# Surface energy and density of states near the Fermi level of films that contain niobium

Each row is one of 12 films that contain niobium. The columns give the surface energy and density of states near the Fermi level. These are calculated values (PBE, GPAW).

```
crystal        crystal structure    film  surface energy (J/m²)  DOS within 0.2 eV of the Fermi level (states/eV per atom)
TaNbC2(11-20)               R-3m   6.3 Å                    3.2                                                       0.43
Nb2C(10-10)            CdI2 type  21.7 Å                    3.1                                                       0.59
TiNbC(11-20)                P3m1   6.2 Å                    2.8                                                       0.88
NbReSi(10-10)              P-62m  17.8 Å                    2.6                                                       0.57
NbCr3C4(100)                C2/m   4.8 Å                    2.4                                                       0.61
Nb3AsP2(010)                Imm2  10.1 Å                    2.4                                                       0.60
HfNb3N4(100)                Imm2   4.5 Å                    2.4                                                       0.68
Ta2NbSi6(001)               C222   6.6 Å                    2.4                                                       0.87
TaNb(010)                   Cmme   4.7 Å                    2.2                                                       1.44
NbMoSi4(100)                Cmmm   6.9 Å                    2.0                                                       0.80
NbSiAs(100)               P4/nmm  10.5 Å                    1.9                                                       0.41
TiNbSi2(010)                Immm   9.1 Å                    1.3                                                       0.61
```

Knowing the density of states near the Fermi level of a crystal in this table does not help you guess its surface energy.